**Results for crystals that contain nitrogen: density, minimum direct gap and mean nearest-neighbour distance**

Below are 7 crystals that contain nitrogen with their density, minimum direct gap and mean nearest-neighbour distance. The values come from calculations with WC, run in ABINIT 10.8.3. The mean atomic mass is not a calculated result. It follows from the formula.

```
crystal  structure  density (g/cm³)  minimum direct gap (eV)  mean nearest-neighbour distance (Å)  mean atomic mass (u)
Ca3BiN       Pm-3m             5.01                    0.339                                 2.62                  68.6
GaN      rock salt             7.35                    2.700                                 2.11                  41.9
Sc2InN3     I4/mmm             5.84                    0.490                                 2.22                  41.1
InBN2         P3m1             6.11                    0.817                                 1.70                  38.4
GaBN2         P3m1             5.25                    3.314                                 1.65                  27.1
ScBN2         P3m1             3.48                    1.988                                 1.69                  20.9
MgBe2N2      P-3m1             3.08                    5.031                                 1.85                  14.1
```

Ca3BiN has the largest mean nearest-neighbour distance in the table, 2.62 Å. GaBN2 has the smallest mean nearest-neighbour distance, 1.65 Å. The mean atomic mass and the mean nearest-neighbour distance tend to go together. A higher mean atomic mass usually comes with a larger mean nearest-neighbour distance. This does not hold for GaBN2 and MgBe2N2. GaBN2 has the higher mean atomic mass of the two, 27.1 u against 14.1 u. Its mean nearest-neighbour distance of 1.65 Å is smaller than the 1.85 Å of MgBe2N2.